Bulk modulus, Poisson's ratio and lattice parameter a for a set of crystals of space group Pmmm that contain silicon

Table contents: bulk modulus, Poisson's ratio and lattice parameter a of 12 crystals of space group Pmmm that contain silicon, from PET-OMAD-S calculations performed with UPET.

```
crystal      bulk modulus (GPa)  Poisson's ratio   a (Å)
V2SiGe                   169.83           0.3107  3.2913
Ta2SiGe                  175.60           0.3437  3.5139
Ti2TaNbSi4               150.17           0.3274  3.5155
Ti3VSi2Ge2               132.75           0.3915  3.5272
TiNbSiGe                 145.22           0.3388  3.5522
Ti3TaSi2Ge2              138.66           0.3528  3.5612
Ti3NbSi2Ge2              134.42           0.3537  3.5777
HfTi2NbSi4               138.02           0.3772  3.5857
ZrTi2VSi4                135.50           0.3342  3.6220
ZrNbSi2                  149.55           0.3448  3.6695
ZrTiSi2                  124.20           0.3258  3.7559
ZrTiSiGe                 120.05           0.3626  3.7670
```

The bulk modulus of Ta2SiGe, 175.60 GPa, is the maximum of the set. The minimum, 120.05 GPa, belongs to ZrTiSiGe. Crystals with a larger lattice parameter a tend to have a lower bulk modulus.

ZrNbSi2 deviates from this trend: its lattice parameter a (3.6695 Å) exceeds that of Ti3VSi2Ge2 (3.5272 Å), yet its bulk modulus (149.55 GPa) is higher than that of Ti3VSi2Ge2 (132.75 GPa). The homologous series Ti3VSi2Ge2 132.75 GPa, Ti3NbSi2Ge2 134.42 GPa, Ti3TaSi2Ge2 138.66 GPa shows a monotonic increase of bulk modulus. Despite similar lattice parameter a (3.5139 Å for Ta2SiGe, 3.5272 Å for Ti3VSi2Ge2), the bulk modulus differs markedly: 175.60 GPa against 132.75 GPa. For the subset of 9 crystals that contain titanium, the mean bulk modulus is 135.44 GPa. For the remaining crystals it is 164.99 GPa.